# Computed elastic constant C11, minimum optical phonon frequency and formation energy for crystals that contain oxygen

For 14 crystals that contain oxygen, the table gives the elastic constant C11, minimum optical phonon frequency and formation energy as MACE-MPA-0 calculations in MACE yield them.

```
crystal             C11 (GPa)  min. optical phonon at Γ (cm⁻¹)  formation energy (eV/atom)
GaAu2BiO4 (P-3m1)       99.06                               34                      −0.935
AgPbBO4 (I-4)          116.61                               54                      −1.310
Ta2InCuO6 (R32)        165.42                               19                      −2.135
HfTiN2O (I4mm)         166.16                              154                      −2.185
TiNbPb2O6 (P4mm)       178.00                               38                      −2.269
NaTaNbAgO6 (R3)        182.22                               76                      −2.367
MgZnCuO3 (P3m1)        182.93                               68                      −1.596
BaSrRu2O6 (P4/mmm)     225.86                               72                      −1.877
NaLiTa2O6 (R32)        264.40                             −145                      −2.819
Ba2SrHf3O9 (P-3m1)     288.41                              −68                      −3.524
MgTiO3 (R-3)           318.52                              211                      −3.116
Hf4Cu3SnO12 (Im-3)     349.74                              −78                      −2.486
NaLaTa2O6 (Fm-3m)      395.58                             −127                      −2.883
NaScTa2O6 (Fm-3m)      434.06                             −270                      −2.638
```

Crystals with a higher formation energy tend to have a lower elastic constant C11. NaScTa2O6 and Ba2SrHf3O9 run against this trend: NaScTa2O6 has the higher formation energy (−2.638 eV/atom against −3.524 eV/atom), yet its elastic constant C11 is higher, 434.06 GPa against 288.41 GPa.

We also find the reverse behaviour for MgZnCuO3 and HfTiN2O: the formation energy of MgZnCuO3 (−1.596 eV/atom) is higher than that of HfTiN2O (−2.185 eV/atom), but the elastic constant C11 of MgZnCuO3 (182.93 GPa) is higher than that of HfTiN2O (166.16 GPa). A mean elastic constant C11 of 319.06 GPa characterizes the 4 crystals that contain sodium, while the remaining crystals average 209.07 GPa. At the top of the range in elastic constant C11 stands NaScTa2O6 with 434.06 GPa. At the bottom stands GaAu2BiO4 with 99.06 GPa.

A minus sign in the phonon frequencies of this table indicates an imaginary frequency, which means the structure is not stable in this form.